### Crystals of space group I4/mmm: calculated minimum optical phonon frequency and maximum zone-centre phonon frequency without LO shift

We consider 13 crystals of space group I4/mmm. Their minimum optical phonon frequency and maximum zone-centre phonon frequency without LO shift were calculated at the MACE-MPA-0 level with MACE 0.3.16 and are listed in the table. The mean atomic mass in the table is not a result of the calculations but follows directly from the formula.

```
crystal     min. optical phonon at Γ (cm⁻¹)  max. phonon at Γ, no LO shift (cm⁻¹)  mean atomic mass (u)
YC2                                   282.8                                  1647                    38
Mg3H2Cl4                               50.3                                  1636                    24
Sc2CuO4                              -134.5                                   665                    31
Y2PdO4                               -119.2                                   653                    50
HfSi2N3                              -389.8                                   638                    46
HfTi2CN2                              167.8                                   565                    52
Sr3Rh2O7                              -60.2                                   553                    48
HfW2CN2                               -27.2                                   525                    98
Co4IrSi10                              78.5                                   368                    47
V7Ir                                  124.4                                   256                    69
Co2NiCu                               168.5                                   243                    60
InNi4Sn2Sb                            -99.5                                   177                    89
InNiSn                                 55.8                                   167                    97
```

The maximum zone-centre phonon frequency without LO shift ranges from 167 cm⁻¹ for InNiSn to 1647 cm⁻¹ for YC2. As a rule, though not without exceptions, the crystals with the higher maximum zone-centre phonon frequencies without LO shift show the lower mean atomic masses.

HfTi2CN2 runs against this trend. Its maximum zone-centre phonon frequency without LO shift is higher than that of Co4IrSi10 (565 cm⁻¹ against 368 cm⁻¹), yet its mean atomic mass is higher (52 u against 47 u). A mean maximum zone-centre phonon frequency without LO shift of 196 cm⁻¹ is found for the 3 crystals that contain nickel, compared with 751 cm⁻¹ for the rest.

Negative entries in the table of phonon frequencies correspond to imaginary frequencies. Their presence shows that the structure, as given, is not stable.